The following table gives calculated density of states near the Fermi level, mean nearest-neighbour distance and minimum optical phonon frequency for 14 crystals that contain titanium. The calculations used WC and were carried out with SIESTA 5.4.2. The mean atomic mass is determined by the formula and is therefore independent of the method used.

```
crystal   structure  DOS within 0.2 eV of the Fermi level (states/eV per atom)  mean nearest-neighbour distance (Å)  mean atomic mass (u)  min. optical phonon at Γ (cm⁻¹)
HfTiB4       P6/mmm                                                      0.126                                2.000                    45                            226.4
BaTiSe3        P4mm                                                      0.253                                2.657                    84                            -30.5
ZrTiN2       P4/mmm                                                      0.404                                2.207                    42                            226.6
Ti2SnC     P6_3/mmc                                                      0.458                                2.333                    57                             70.2
BaTiTe3    P6_3/mmc                                                      0.485                                2.968                   114                            -65.3
TiCuO2         R-3m                                                      0.560                                1.910                    36                            116.7
TiH        P4_2/mmc                                                      0.571                                1.850                    24                            206.0
TiAl3    Cu3Au type                                                      0.583                                2.800                    32                            261.6
KTiS2         P-3m1                                                      0.664                                2.628                    38                            116.6
TiCu3         Fm-3m                                                      0.717                                2.523                    60                            179.4
Ti2CdPb        Pmmm                                                      0.831                                2.933                   104                             71.5
TiIn         P4/mmm                                                      0.838                                2.972                    81                            170.4
TiAl         P4/mmm                                                      0.925                                2.802                    37                            267.8
Li3Ti    Cu3Au type                                                      1.722                                2.916                    17                            187.2
```

- The minimum optical phonon frequency and the mean atomic mass broadly move in opposite directions: where the minimum optical phonon frequency is higher, the mean atomic mass is usually lower.
- The tendency does not hold for HfTiB4 and TiCuO2. Although the minimum optical phonon frequency of HfTiB4 is higher (226.4 cm⁻¹ compared with 116.7 cm⁻¹), its mean atomic mass, 45 u, is higher than that of TiCuO2, 36 u.
- Ti2SnC and Ti2CdPb differ little in the minimum optical phonon frequency, at 70.2 cm⁻¹ and 71.5 cm⁻¹, but their mean atomic mass, 57 u and 104 u, is distinctly different.

Phonon frequencies are listed with imaginary values shown as negative numbers. Any such value means that the structure, as given, is not stable.